Computed surface energy and mean nearest-neighbour distance of films that contain oxygen

For 18 films that contain oxygen, we calculated the surface energy and mean nearest-neighbour distance with PBEsol in GPAW 26.7.0, and the results are collected below.

| crystal | crystal structure | film | surface energy (J/m²) | mean nearest-neighbour distance (Å) |
|---|---|---|---|---|
| Ti2CO(11-20) | R-3m | 4.5 Å | 3.0 | 2.071 |
| MgTa2O6(001) | P4_2/mnm | 4.6 Å | 2.8 | 1.870 |
| HfO2(010) | P2_1/c | 7.8 Å | 2.7 | 2.014 |
| HfTiO4(001) | P2_1 | 15.1 Å | 2.6 | 1.976 |
| ZrO2(010) | P2_1/c | 7.8 Å | 2.5 | 2.010 |
| SiGeO4(001) | P2_1 | 21.1 Å | 1.6 | 1.666 |
| Y2O3(0001) | R-3c | 7.5 Å | 1.5 | 2.141 |
| AlInO3(11-20) | R3m | 8.1 Å | 1.4 | 1.896 |
| CuRhO2(11-20) | R-3m | 6.1 Å | 1.4 | 1.871 |
| TiRuO4(110) | I4_1md | 4.6 Å | 1.3 | 1.819 |
| NbWO4(010) | Cmmm | 10.6 Å | 1.3 | 1.954 |
| GeSnO4(010) | P2_1/c | 4.9 Å | 1.3 | 1.857 |
| Sc2O3(0001) | R-3c | 9.4 Å | 1.3 | 2.018 |
| MgZnO2(010) | Pmc2_1 | 5.6 Å | 1.2 | 1.894 |
| SrTiO3(100) | I4/mcm | 11.0 Å | 1.1 | 1.991 |
| Zn2CdO3(110) | Cmc2_1 | 10.1 Å | 1.0 | 1.964 |
| LaNbSi2O8(100) | I-4m2 | 3.4 Å | 0.8 | 1.732 |
| CeO2(111) | fluorite | 6.2 Å | 0.8 | 2.295 |

There is no clear trend linking the surface energy to the mean nearest-neighbour distance in this set. The mean nearest-neighbour distance is largest for CeO2(111) and smallest for SiGeO4(001), at 2.295 Å and 1.666 Å respectively.